Crystals of three elements compared by maximum zone-centre phonon frequency without LO shift, density, volume per atom and Young's modulus

Below are the maximum zone-centre phonon frequency without LO shift, density, volume per atom and Young's modulus of 10 crystals of three elements. They come from PET-OMat-S+D3(BJ) calculations in UPET.

\begin{tabular}{lrrrrr}
\hline
crystal & structure & max. phonon at Γ, no LO shift (cm⁻¹) & density (g/cm³) & volume per atom (Å³) & Young's modulus (GPa) \\
\hline
TiCoBi & half-Heusler & 246.2 & 9.92 & 17.61 & 169.6 \\
Al5InAs6 & C222 & 383.0 & 4.10 & 23.61 & 94.6 \\
Lu2ZnS4 & spinel & 358.9 & 5.86 & 22.00 & 81.2 \\
ZnCdO2 & P3m1 & 530.3 & 6.10 & 14.27 & 69.1 \\
Bi4Se5S & C2/m & 201.3 & 7.54 & 27.81 & 47.3 \\
As3PSe6 & Pm & 317.9 & 5.35 & 22.66 & 44.3 \\
GaIn3Se4 & Cm & 249.9 & 5.39 & 28.10 & 38.3 \\
ZnHg4Te5 & Imm2 & 173.9 & 7.43 & 33.66 & 37.9 \\
RbMgSb & P4/nmm & 261.3 & 3.90 & 32.86 & 34.1 \\
ScAgCl4 & P2/m & 315.6 & 3.31 & 24.62 & 16.5 \\
\hline
\end{tabular}

The Young's modulus largely runs against the volume per atom. Crystals with a larger volume per atom mostly show a lower Young's modulus. An exception is Al5InAs6. Its volume per atom of 23.61 Å³ is larger than the 14.27 Å³ of ZnCdO2. Its Young's modulus of 94.6 GPa is higher than the 69.1 GPa of ZnCdO2. TiCoBi has the highest Young's modulus, 169.6 GPa. ScAgCl4 has the lowest Young's modulus, 16.5 GPa.